### Crystals that contain molybdenum and their calculated density of states near the Fermi level, density and volume per atom

The following table presents calculated values of the density of states near the Fermi level, density and volume per atom for 14 crystals that contain molybdenum. The calculations were performed in the unnamed code with HSEsol. The column for the mean atomic mass is derived from the formula of each crystal rather than from the calculations.

```
crystal      structure  DOS within 0.2 eV of the Fermi level (states/eV per atom)  density (g/cm³)  volume per atom (Å³)  mean atomic mass (u)
MoAs              Pnma                                                       0.34             9.11                 15.57                    85
RuMo2           I4/mmm                                                       0.83            11.08                 14.64                    98
Al3Mo4          P6/mmm                                                       0.47             7.64                 14.42                    66
IrMo              Pmma                                                       0.52            16.80                 14.24                   144
Ti2MoSi4Ge2       C222                                                       0.22             5.97                 13.88                    50
MoSi2             Cmcm                                                       0.28             6.36                 13.23                    51
NiMo              Pmma                                                       0.61            10.33                 12.43                    77
CoMo              Pmma                                                       0.62            10.60                 12.14                    77
TiMoN             Imma                                                       0.44             7.57                 11.53                    53
VMoN              Imma                                                       0.28             8.33                 10.69                    54
Nb4MoC2N3        P-6m2                                                       0.28             8.43                 10.51                    53
MoB               Cmcm                                                       0.34             8.85                 10.01                    53
TiNb2MoN4         P3m1                                                       0.29             8.02                  9.99                    48
TiV2MoN4          P3m1                                                       0.35             7.10                  8.82                    38
```

- The highest density of states near the Fermi level in the table belongs to RuMo2, at 0.83 states/eV per atom, while the lowest is that of Ti2MoSi4Ge2, at 0.22 states/eV per atom.
- In most cases, a higher density of states near the Fermi level is accompanied by a higher density.
- The tendency does not hold for TiV2MoN4 and Nb4MoC2N3. The density of states near the Fermi level is 0.35 states/eV per atom for TiV2MoN4 and 0.28 states/eV per atom for Nb4MoC2N3, but the density of TiV2MoN4, 7.10 g/cm³, is lower than the 8.43 g/cm³ of Nb4MoC2N3.
- Another case of this kind concerns Al3Mo4 and MoAs. Of the two, Al3Mo4 has the higher density of states near the Fermi level, 0.47 states/eV per atom as opposed to 0.34 states/eV per atom, whereas its density is lower: 7.64 g/cm³ against 9.11 g/cm³ for MoAs.